## Results for point defects in crystals that contain zirconium: distance to the site's neighbours and change in volume per atom

For 14 point defects in crystals that contain zirconium, the table gives the distance to the site's neighbours and change in volume per atom as calculated with rev-vdW-DF2 in VASP.

```
crystal      crystal structure                                            defect  mean distance to neighbours (Å)  change in volume (%)
ZrSe2                CdI2 type                        Fe-doped, cell of 27 atoms                           2.5111                 -2.79
ZrWSeS3                   P3m1                        Re-doped, cell of 24 atoms                           2.4453                 -0.41
ZrHfTi2Se8                P3m1                                           4.17% P                           2.4387                 -0.95
ZrHf3Te4Se4               P3m1                         P-doped, cell of 36 atoms                           2.5352                 -0.55
Zr2HfSe6                 P-31m                        Sn-doped, cell of 27 atoms                           2.7518                  0.64
ZrHfSe4                  P-3m1                                          4.17% Sb                           2.8860                 -0.54
Zr2Se3S                   P3m1                        Br-doped, cell of 24 atoms                           2.8042                 -0.11
ZrCl3                 P6_3/mcm  25% Hf, +1.6% biaxial strain in the (0001) plane                           2.5092                 -0.56
ZrSnSe2S2                 P3m1                        Fe-doped, cell of 36 atoms                           2.3263                 -3.27
ZrTi2S6                  P-3m1                                          16.7% Br                           2.7573                  1.38
ZrHf4Se10                P-3m1                                            10% Sb                           3.0251                  0.76
ZrMoTe4                  P-6m2                                            25% Br                           2.7036                 -1.98
ZrVSe2S2                 P-3m1                                            25% As                           2.4967                 -2.51
ZrTaTe4                  P-3m1                        Sb-doped, cell of 24 atoms                           2.9617                  4.55
```

A larger distance to the site's neighbours mostly goes with a larger change in volume per atom. An exception is ZrMoTe4 with 25% Br: its distance to the site's neighbours is larger than that of Re-doped ZrWSeS3 (2.7036 Å against 2.4453 Å), yet its change in volume per atom is smaller (-1.98 % against -0.41 %). Also contrary to the tendency, Fe-doped ZrSe2 has a larger distance to the site's neighbours than ZrHfTi2Se8 with 4.17% P, 2.5111 Å compared with 2.4387 Å, while its change in volume per atom, at -2.79 %, is smaller than the -0.95 % found for ZrHfTi2Se8 with 4.17% P. For the 10 crystals that contain selenium, the change in volume per atom averages -0.97 %. The remaining crystals average 0.85 %. Of the crystals listed, Sb-doped ZrTaTe4 has the largest change in volume per atom, at 4.55 %, and Fe-doped ZrSnSe2S2 the smallest change in volume per atom, at -3.27 %.